# Table of densities of states near the Fermi level for crystals that contain sulfur

For 8 crystals that contain sulfur, the table gives densities of states near the Fermi level as calculated with PBE in Quantum ESPRESSO 7.5. The structures were relaxed beforehand with rev-vdW-DF2. The mean atomic mass is not a calculated result but follows from the formula.

```
crystal,DOS within 0.2 eV of the Fermi level (states/eV per atom),mean atomic mass (u)
TiReS4 (P-6m2),0.712,60.4
CoMoSe2S2 (Cm),0.684,62.8
NiAsS3 (C2/m),0.534,46.0
NiSbS3 (C2/m),0.464,55.3
PtReSnS6 (P3m1),0.265,76.9
TaSn2S6 (P-3m1),0.239,67.9
PtMoSnS6 (P3m1),0.170,66.9
Ge2SeS3 (P3m1),0.150,53.4
```

The highest density of states near the Fermi level in the table belongs to TiReS4, 0.712 states/eV per atom, the lowest to Ge2SeS3, 0.150 states/eV per atom. Here the density of states near the Fermi level says little about the mean atomic mass. Averaged over the 3 crystals that contain tin, the density of states near the Fermi level is 0.225 states/eV per atom, against 0.509 states/eV per atom for the others.